For 8 crystals of three elements, the minimum direct gaps were obtained from PBEsol+SOC calculations in GPAW 26.7.0 and are collected in the following table. All calculations were performed on geometries previously relaxed with PBEsol. Unlike the other columns, the mean atomic mass is determined by the composition alone and was not calculated.

\begin{tabular}{lrr}
\hline
crystal & minimum direct gap (eV) & mean atomic mass (u) \\
\hline
ZrSiC2 (R3m) & 0.9 & 35.8 \\
Al2BP3 (Imm2) & 1.0 & 26.3 \\
YNiSb (half-Heusler) & 1.2 & 89.8 \\
Al5GaAs6 (Pmm2) & 1.2 & 54.5 \\
VCu3S4 (P-43m) & 1.4 & 46.2 \\
Rb2PdC2 (P-3m1) & 1.4 & 60.3 \\
GaAlP2 (P-4m2) & 1.5 & 39.7 \\
GaAlP2 (P3m1) & 1.6 & 39.7 \\
\hline
\end{tabular}

The smallest minimum direct gap is obtained for ZrSiC2, with 0.9 eV, and the largest for GaAlP2 (P3m1), with 1.6 eV. The minimum direct gap does not vary in any systematic way with the mean atomic mass for these crystals. The 3 crystals that contain gallium have a mean minimum direct gap of 1.4 eV, compared with 1.2 eV for the others.